**Table of density of states near the Fermi level, substitution energy and change in volume per atom for point defects in crystals that contain cadmium**

The table lists density of states near the Fermi level, substitution energy and change in volume per atom for 12 point defects in crystals that contain cadmium. All values are calculated with r2SCAN in the unnamed code.

\begin{tabular}{lrrrrr}
\hline
crystal & crystal structure & defect & DOS within 0.4 eV of the Fermi level (states/eV per atom) & substitution energy (eV) & change in volume (\%) \\
\hline
LaCd2Ru2B & P4/mmm & Ir-doped, cell of 24 atoms & 0.579 & -0.810 & 0.029 \\
CaCdBiF & P4/nmm & Se-doped, cell of 32 atoms & 0.113 & -1.254 & 1.045 \\
CdCu2SnTe2Se2 & Fmm2 & Cl-doped, cell of 32 atoms & 0.326 & -0.460 & -1.131 \\
Cd3SeS2 & P-3m1 & N-doped, cell of 24 atoms & 0.355 & 4.112 & -2.540 \\
Cd4TeS3 & R-3m & Al-doped, cell of 32 atoms & 0.095 & -0.299 & -0.325 \\
Th8Cd3Cu & P422 & Au-doped, cell of 24 atoms & 1.151 & -1.072 & -0.947 \\
Zn2CdSb2P4 & P-42m & Cu-doped, cell of 36 atoms & 0.233 & 0.670 & -1.944 \\
CdO & rock salt & Ga-doped, cell of 32 atoms & 0.037 & -0.952 & -1.014 \\
CdSe & rock salt & Zn-doped, cell of 32 atoms & 0.247 & 0.310 & -0.200 \\
Cd3Pd & Cu3Au type & Fe-doped, cell of 32 atoms & 0.341 & 1.969 & -0.026 \\
Cd2SnSeS2 & I4mm & Ag-doped, cell of 30 atoms & 0.148 & 0.079 & -2.462 \\
ZnCdO2 & R-3m & Au-doped, cell of 28 atoms & 0.107 & 3.702 & 0.874 \\
\hline
\end{tabular}

The highest density of states near the Fermi level belongs to Au-doped Th8Cd3Cu at 1.151 states/eV per atom, the lowest density of states near the Fermi level to Ga-doped CdO at 0.037 states/eV per atom. Density of states near the Fermi level and change in volume per atom show no clear relation in this table. Neutral defects only, with energies taken relative to the pure elements as the source and sink of atoms.